### Calculated surface energy and density of states near the Fermi level for films with (100) faces

Calculated surface energy and density of states near the Fermi level of 15 films with (100) faces (PBEsol, Quantum ESPRESSO 7.5).

```
crystal        crystal structure    film  surface energy (J/m²)  DOS within 0.2 eV of the Fermi level (states/eV per atom)
Ta2NbC3(100)                C2/m  13.3 Å                    1.8                                                      0.269
Al2Ni(100)                  C2/m  18.9 Å                    1.6                                                      0.419
Cu5Pt(100)                  C2/m   5.2 Å                    1.9                                                      0.430
Ta2AsP(100)                 Imm2  10.1 Å                    2.7                                                      0.448
CoPdSi2(100)                P2_1  13.8 Å                    1.1                                                      0.474
HfSi(100)                   Pnma  10.3 Å                    2.7                                                      0.497
GaCoAgSb(100)             Pmn2_1   6.3 Å                    0.8                                                      0.530
CaCO(100)                   I4mm   9.0 Å                    0.6                                                      0.542
HfNiGe2(100)              Pmn2_1   5.8 Å                    1.5                                                      0.576
Al5Cu(100)                  Cmmm   3.9 Å                    1.2                                                      0.582
V2Ga5(100)                P4/mbm  13.3 Å                    1.8                                                      0.664
VS2(100)                  rutile  11.3 Å                    0.5                                                      0.788
CoNiSi(100)                 Pnma   4.9 Å                    2.5                                                      1.117
RhIr3(100)                I4/mmm   5.7 Å                    3.2                                                      1.307
CoNi2(100)                  C2/m  12.0 Å                    2.5                                                      1.333
```

The density of states near the Fermi level ranges from 0.269 states/eV per atom for Ta2NbC3(100) to 1.333 states/eV per atom for CoNi2(100). These entries show no clear dependence of the surface energy on the density of states near the Fermi level.